Computed longitudinal speed of sound, bulk modulus and Young's modulus across crystals of space group P-1

The longitudinal speed of sound, bulk modulus and Young's modulus of 10 crystals of space group P-1 follow, all computed in SevenNet with SevenNet-0.

| crystal | longitudinal speed of sound (km/s) | bulk modulus (GPa) | Young's modulus (GPa) |
|---|---|---|---|
| Sr5P3O12 | 4.6 | 65.03 | 67.81 |
| Mg4Zn2CoNiF16 | 5.9 | 84.89 | 94.81 |
| KLi4TaO5 | 5.2 | 65.20 | 100.51 |
| SrGe2O5 | 5.7 | 110.49 | 115.65 |
| VBi2SbO8 | 4.8 | 101.67 | 135.70 |
| Y4TiNi3O12 | 6.0 | 134.53 | 144.05 |
| LaLuTa2O8 | 5.0 | 136.62 | 145.64 |
| Ta2NbMoO8 | 6.1 | 199.42 | 169.40 |
| HfTiTaNbO8 | 6.3 | 195.19 | 176.06 |
| Si2GeSnO8 | 8.5 | 224.77 | 327.46 |

Across the table, Young's moduli and bulk moduli mostly rise together. Exceptions exist, among them KLi4TaO5 and Mg4Zn2CoNiF16. The Young's modulus of KLi4TaO5 is higher (100.51 GPa versus 94.81 GPa), while its bulk modulus is lower (65.20 GPa versus 84.89 GPa). The highest bulk modulus belongs to Si2GeSnO8 (224.77 GPa), the lowest to Sr5P3O12 (65.03 GPa).